Below are the defect formation energy and density of states near the Fermi level of 11 point defects in crystals that contain platinum. All values come from PBE calculations run in GPAW.

```
crystal     crystal structure                                                      defect  defect formation energy (eV)  DOS within 0.4 eV of the Fermi level (states/eV per atom)
Fe6NiPt                 Fm-3m                         Fe-on-Pt antisite, cell of 32 atoms                         0.783                                                        1.1
Li2Ga4PtRh               R-3m                         Rh-on-Li antisite, cell of 32 atoms                        -0.165                                                        0.3
Pt                        fcc                                Pt vacancy, cell of 26 atoms                         0.733                                                        1.5
PtTeSe                      –           Te vacancy (site 1 of 3), sheet, cell of 35 atoms                         1.887                                                        0.3
CdPt2Sn                 P-6m2                         Sn-on-Cd antisite, cell of 32 atoms                        -0.838                                                        0.4
Pt3Te4                   R-3m                 Pt vacancy (next to 6 Te), cell of 27 atoms                         1.819                                                        0.5
PdPtSi           half-Heusler                                Pt vacancy, cell of 23 atoms                         1.920                                                        0.4
Ti4Al7Pt                 Pmmm                  Al vacancy (site 2 of 5), cell of 23 atoms                         2.070                                                        0.7
Fe2Co3Pt3               P-4m2  Co vacancy (next to 4 Co, 4 Fe and 4 Pt), cell of 31 atoms                         1.629                                                        0.9
BaPtSb                  P-6m2                           Sb interstitial, cell of 25 atoms                         1.452                                                        0.4
AlAuPt10P2               Pmmm                                 P vacancy, cell of 27 atoms                         2.753                                                        0.7
```

Sorting the crystals by density of states near the Fermi level reveals no clear pattern in the defect formation energy. All defects are neutral. Their energies refer to atoms exchanged with the pure elements.